The following 15 crystals that contain gallium are listed with their volume per atom and density, as calculated with PBEsol in the unnamed program. The mean atomic mass follows from the formula alone and does not come from the calculations.

| crystal | structure | mean atomic mass (u) | volume per atom (Å³) | density (g/cm³) |
|---|---|---|---|---|
| GaH2 | fluorite | 23.91 | 8.91 | 4.46 |
| GaN | I4mm | 41.87 | 9.76 | 7.12 |
| Ga3AlN4 | Pm | 36.52 | 11.15 | 5.44 |
| GaN | P6_3/mmc | 41.87 | 11.21 | 6.20 |
| TlGaO2 | R-3m | 76.53 | 13.02 | 9.76 |
| GaO | R-3m | 42.86 | 13.12 | 5.43 |
| GaO | P-6m2 | 42.86 | 13.59 | 5.24 |
| Ga2Cu | P1 | 67.66 | 14.99 | 7.50 |
| Ga2PN | R3m | 46.11 | 15.55 | 4.92 |
| GaInP2 | P-4m2 | 61.62 | 22.64 | 4.52 |
| Ga4SbAs3 | P-43m | 78.18 | 24.09 | 5.39 |
| La2Ga4Cu | I4/mmm | 88.61 | 24.67 | 5.96 |
| GaSe | R3m | 74.35 | 24.85 | 4.97 |
| Ga8Sb5P3 | R3m | 78.72 | 25.22 | 5.18 |
| TlGaTe2 | I4/mcm | 132.33 | 29.49 | 7.45 |

The volume per atom ranges from 8.91 Å³ for GaH2 to 29.49 Å³ for TlGaTe2. There is a tendency for a higher mean atomic mass to go with a larger volume per atom. The trend does not hold everywhere. Compared with Ga2PN, TlGaO2 has a higher mean atomic mass (76.53 u against 46.11 u), but its volume per atom is smaller (13.02 Å³ against 15.55 Å³). A mean volume per atom of 11.92 Å³ is found for the 4 crystals that contain nitrogen, against 19.51 Å³ for all other entries.